## Computed ionisation energy and band gap of films with (110) faces

Below are calculated ionisation energy and band gap for 17 films with (110) faces. The calculations used r2SCAN and ran in VASP. Before these calculations, the structures had been relaxed with PBE.

```
crystal       crystal structure                    film  ionisation energy (eV)  band gap (eV)
ScN(110)              rock salt                  11.2 Å                   3.308            0.2
LuAuSn(110)        half-Heusler                   4.7 Å                   3.913            0.3
TlAs(110)           zinc blende                   6.7 Å                   4.867            0.4
InSb(110)           zinc blende                   7.0 Å                   4.807            0.5
HgTe(110)           zinc blende                  11.8 Å                   5.119            0.6
In2SbAs(110)                  –  9 Å, As at the surface                   4.973            0.8
TiSnS4(110)                Imma                  10.2 Å                   6.523            1.1
GaN(110)            zinc blende                   8.0 Å                   5.963            1.7
SiO2(110)                C222_1                  13.2 Å                   6.776            2.1
ZnSe(110)           zinc blende                  12.2 Å                   6.012            2.1
SiC(110)            zinc blende        12.4 Å, H-capped                   5.264            2.2
BaSe(110)             rock salt                   9.4 Å                   4.131            2.3
BN(110)                       –   9 Å, B at the surface                   6.912            2.9
LiPN2(110)                I-42d                   9.7 Å                   6.354            3.3
Al2O3(110)                 C2/m                   8.6 Å                   6.746            3.8
HfSiO4(110)            I4_1/amd                   7.0 Å                   8.223            4.7
KBH4(110)                 F-43m                   4.7 Å                   7.034            6.3
```

KBH4(110) has the largest band gap in the table, at 6.3 eV. ScN(110) has the smallest, at 0.2 eV. There is a clear trend. A higher ionisation energy tends to come with a larger band gap. A few crystals may break it. TiSnS4(110) and BaSe(110) go against the trend. The ionisation energy is 6.523 eV for TiSnS4(110) and 4.131 eV for BaSe(110). But the band gap is 1.1 eV for TiSnS4(110) and 2.3 eV for BaSe(110), so it is smaller for TiSnS4(110). Group the crystals by whether they contain oxygen. The 3 that do have a mean band gap of 3.5 eV. The others have 1.8 eV. By ionisation energy, BN(110) and KBH4(110) are almost twins, at 6.912 eV and 7.034 eV. By band gap they are not. It is 2.9 eV for BN(110) and 6.3 eV for KBH4(110).